## Point defects in crystals that contain sulfur: gap between filled and empty levels, change in volume per atom and maximum atomic spin moment

Below are gap between filled and empty levels, change in volume per atom and maximum atomic spin moment of 6 point defects in crystals that contain sulfur. All values were calculated with PBEsol in the unnamed code.

```
crystal    crystal structure                      defect  gap between filled and empty levels (eV)  change in volume (%)  max. spin moment of an atom (μB)
Cu2ZnSnS4                I-4  Co-doped, cell of 40 atoms                                     0.000                -2.605                              1.12
SnS2                   Fd-3m                    6.25% Fe                                     0.000                -1.547                              1.70
ZnS              zinc blende  Pt-doped, cell of 32 atoms                                     0.000                 0.245                              0.74
Sr2MgB2S6               C2/m   P-doped, cell of 33 atoms                                     0.546                 0.955                              0.17
ZnCu2GeS4             Pmn2_1  Cl-doped, cell of 32 atoms                                     0.048                 1.622                              0.17
GeS2                   I-42d  Br-doped, cell of 48 atoms                                     0.151                 2.087                              0.11
```

Where the gap between filled and empty levels is larger, the maximum atomic spin moment is usually smaller. Compare P-doped Sr2MgB2S6 and Br-doped GeS2: the gap between filled and empty levels is larger for P-doped Sr2MgB2S6 (0.546 eV, against 0.151 eV), but the maximum atomic spin moment is larger (0.17 μB, against 0.11 μB). Among the 3 crystals that contain zinc, the mean gap between filled and empty levels is 0.016 eV. Among the others it is 0.232 eV.